# Point defects in crystals that contain gallium: maximum gap near the Fermi level, distance to the site's neighbours and change in volume per atom

We calculated the maximum gap near the Fermi level, distance to the site's neighbours and change in volume per atom of 14 point defects in crystals that contain gallium with LDA, using GPAW 26.7.0. The results are listed below.

```json
[
  {"crystal": "GaN", "crystal structure": "zinc blende", "defect": "C-doped, cell of 32 atoms", "max. gap near the Fermi level (eV)": 1.719, "mean distance to neighbours (Å)": 1.9620, "change in volume (%)": 0.664},
  {"crystal": "GaAlAs2", "crystal structure": "P-4m2", "defect": "C-doped, cell of 32 atoms", "max. gap near the Fermi level (eV)": 1.026, "mean distance to neighbours (Å)": 2.0018, "change in volume (%)": -3.921},
  {"crystal": "Al3GaP4", "crystal structure": "Cc", "defect": "6.25% C", "max. gap near the Fermi level (eV)": 1.271, "mean distance to neighbours (Å)": 2.0180, "change in volume (%)": -3.084},
  {"crystal": "AlGa3As2P2", "crystal structure": "Pm", "defect": "8.33% Si, +1.6% biaxial strain in the (001) plane", "max. gap near the Fermi level (eV)": 0.621, "mean distance to neighbours (Å)": 2.3438, "change in volume (%)": -0.590},
  {"crystal": "Ga4As3P", "crystal structure": "P-43m", "defect": "Si-doped, cell of 32 atoms", "max. gap near the Fermi level (eV)": 0.724, "mean distance to neighbours (Å)": 2.3780, "change in volume (%)": 0.438},
  {"crystal": "Ga6AsP5", "crystal structure": "P3m1", "defect": "5% Ge", "max. gap near the Fermi level (eV)": 0.799, "mean distance to neighbours (Å)": 2.3911, "change in volume (%)": 0.451},
  {"crystal": "AlGaSbAs", "crystal structure": "P3m1", "defect": "Ge-doped, −2% biaxial strain in the (0001) plane, cell of 36 atoms", "max. gap near the Fermi level (eV)": 0.325, "mean distance to neighbours (Å)": 2.4040, "change in volume (%)": -0.129},
  {"crystal": "Ga2AsBr", "crystal structure": "R3m", "defect": "25% S, −0.5% biaxial strain in the (0001) plane", "max. gap near the Fermi level (eV)": 0.852, "mean distance to neighbours (Å)": 2.4083, "change in volume (%)": -4.587},
  {"crystal": "AgGaS2", "crystal structure": "I-42d", "defect": "25% In", "max. gap near the Fermi level (eV)": 0.646, "mean distance to neighbours (Å)": 2.4392, "change in volume (%)": 2.894},
  {"crystal": "GaAlP2", "crystal structure": "P3m1", "defect": "Cd-doped, cell of 36 atoms", "max. gap near the Fermi level (eV)": 1.111, "mean distance to neighbours (Å)": 2.4737, "change in volume (%)": 0.818},
  {"crystal": "GaP", "crystal structure": "zinc blende", "defect": "Sn-doped, cell of 32 atoms", "max. gap near the Fermi level (eV)": 1.312, "mean distance to neighbours (Å)": 2.5001, "change in volume (%)": 1.534},
  {"crystal": "Ga2AsP", "crystal structure": "P-4m2", "defect": "5% Hg", "max. gap near the Fermi level (eV)": 0.869, "mean distance to neighbours (Å)": 2.5107, "change in volume (%)": 0.708},
  {"crystal": "AlGa5As5P", "crystal structure": "P3m1", "defect": "6.67% Te", "max. gap near the Fermi level (eV)": 0.607, "mean distance to neighbours (Å)": 2.6628, "change in volume (%)": 1.965},
  {"crystal": "Al3Ga4As7", "crystal structure": "Cm", "defect": "Te-doped, cell of 28 atoms", "max. gap near the Fermi level (eV)": 0.896, "mean distance to neighbours (Å)": 2.6791, "change in volume (%)": 2.407}
]
```

C-doped GaN has the largest maximum gap near the Fermi level in the table, 1.719 eV, and Ge-doped AlGaSbAs has the smallest maximum gap near the Fermi level, 0.325 eV. The maximum gap near the Fermi level does not follow the distance to the site's neighbours in any clear way here.